# Band gaps of crystals of space group P2 that contain oxygen

The table below lists the band gaps of 8 crystals of space group P2 that contain oxygen, calculated with PBE0@PBE in GPAW 26.7.0. Prior to these calculations, the geometries were relaxed with PBEsol. The mean atomic mass was obtained from the formula and not from the calculations.

```
crystal    band gap (eV)  mean atomic mass (u)
Na6BiSbO8           3.63                 37.29
ZnCdMo2O8           4.72                 41.47
Li6NbAsO8           5.86                 21.09
ZnCdW2O8            5.40                 56.12
SnSiO4              4.73                 35.13
CdHgW2O8            4.69                 67.39
Na6WSnO8            5.23                 35.53
LaYTa2O8            6.58                 59.81
```

No clear relation between the band gap and the mean atomic mass is apparent in these data. Among the crystals considered, LaYTa2O8 has the largest band gap (6.58 eV) and Na6BiSbO8 the smallest (3.63 eV). Comparable values of the band gap (4.72 eV for ZnCdMo2O8, 4.69 eV for CdHgW2O8) are accompanied by distinctly different values of the mean atomic mass (41.47 u and 67.39 u).